### Calculated elastic constant C33, density and elastic constant C44 of crystals of space group I4/mmm

Below are the elastic constant C33, density and elastic constant C44 of 7 crystals of space group I4/mmm. All values come from calculations with PBEsol in VASP.

| crystal | C33 (GPa) | density (g/cm³) | C44 (GPa) |
|---|---|---|---|
| Pd3Mo | 343 | 11.9 | 139.8 |
| Nb2Ru | 350 | 9.8 | 73.3 |
| TlCu2Se2 | 63 | 8.1 | 19.2 |
| ZrCo2Si2 | 347 | 6.7 | 123.5 |
| ThAl8Cu4 | 176 | 5.8 | 53.9 |
| Ca4P2O | 130 | 2.7 | 40.9 |
| Ca | 22 | 1.6 | 15.7 |

The elastic constant C44 and the density tend to rise together: crystals with a higher elastic constant C44 mostly show a higher density. With an elastic constant C44 of 53.9 GPa, ThAl8Cu4 exceeds TlCu2Se2 (19.2 GPa) in this respect, yet the density of ThAl8Cu4, 5.8 g/cm³, is lower than that of TlCu2Se2, 8.1 g/cm³.